The following table summarises the work function and density of states near the Fermi level obtained so far for 9 films with (110) faces. Every value comes from a calculation with revPBE, run in SIESTA. Before these calculations, the crystal structures had been relaxed with PBEsol.

| crystal | crystal structure | film | work function (eV) | DOS within 0.2 eV of the Fermi level (states/eV per atom) |
|---|---|---|---|---|
| W6Mo(110) | C2/m | 4.3 Å | 4.136 | 0.97 |
| CoCu2(110) | I4/mmm | 5.2 Å | 4.286 | 0.87 |
| TiGa(110) | P4/mmm | 9.8 Å | 3.630 | 0.81 |
| TiAlCoRh(110) | P4mm | 6.4 Å | 4.196 | 0.48 |
| YZnPt(110) | I4mm | 12.4 Å | 2.847 | 0.46 |
| GaInPt(110) | half-Heusler | 10.9 Å | 4.058 | 0.44 |
| InB2N3(110) | – | 8 Å, In at the surface | 3.383 | 0.25 |
| TiTaC2(110) | P4/mmm | 8.8 Å | 3.455 | 0.24 |
| GaB2N3(110) | – | 8 Å, Ga at the surface | 2.717 | 0.20 |

On the whole, crystals with a higher density of states near the Fermi level also tend to have a larger work function, although the trend is not without exceptions. This tendency does not hold everywhere. YZnPt(110) has a higher density of states near the Fermi level than TiTaC2(110) (0.46 states/eV per atom against 0.24 states/eV per atom), yet its work function of 2.847 eV is smaller than the 3.455 eV of TiTaC2(110). Among these crystals, CoCu2(110) has the largest work function, at 4.286 eV, while GaB2N3(110) has the smallest, at 2.717 eV.